The table below lists the work function and density of states near the Fermi level of 17 films with (001) faces. All values were calculated with PW91 in VASP. The atomic positions and cell shapes came from an earlier relaxation with PBEsol.

| crystal | crystal structure | film | work function (eV) | DOS within 0.2 eV of the Fermi level (states/eV per atom) |
|---|---|---|---|---|
| ScN(001) | rock salt | 13.4 Å | 3.6 | 0.016 |
| TaC(001) | – | 9 Å, Ta at the surface | 3.5 | 0.314 |
| Ni2PtSi3(001) | – | 8 Å, Pt at the surface | 4.7 | 0.367 |
| Ni2PdSi3(001) | – | 8 Å, Pd at the surface | 4.6 | 0.414 |
| NiSi(001) | – | 8 Å, Ni at the surface | 4.4 | 0.436 |
| ZnBeHg2(001) | P2_1 | 6.3 Å | 4.3 | 0.467 |
| HfSi(001) | Pnma | 15.6 Å | 4.1 | 0.552 |
| WSi2(001) | I4/mmm | 7.8 Å | 4.6 | 0.571 |
| ScSe(001) | rock salt | 21.6 Å | 3.2 | 0.577 |
| TiNiSi2(001) | Pmmn | 14.5 Å | 3.6 | 0.600 |
| W3Mo2(001) | C2/m | 14.9 Å | 3.9 | 0.690 |
| NbIrSi(001) | Pnma | 10.9 Å | 4.3 | 0.698 |
| TiNi2Si3(001) | – | 8 Å, Ti at the surface | 3.8 | 0.783 |
| TiNbCu2(001) | P2/m | 8.8 Å | 4.5 | 1.169 |
| W(001) | bcc | 6.3 Å | 4.2 | 1.194 |
| WGe2(001) | I4/mmm | 4.1 Å | 4.5 | 1.253 |
| AuPt3(001) | C2/c | 4.6 Å | 5.7 | 1.421 |

The largest work function in the table was found for AuPt3(001), at 5.7 eV, while the smallest work function was that of ScSe(001), at 3.2 eV. I looked for a link between work function and density of states near the Fermi level but found none that was clear in these data.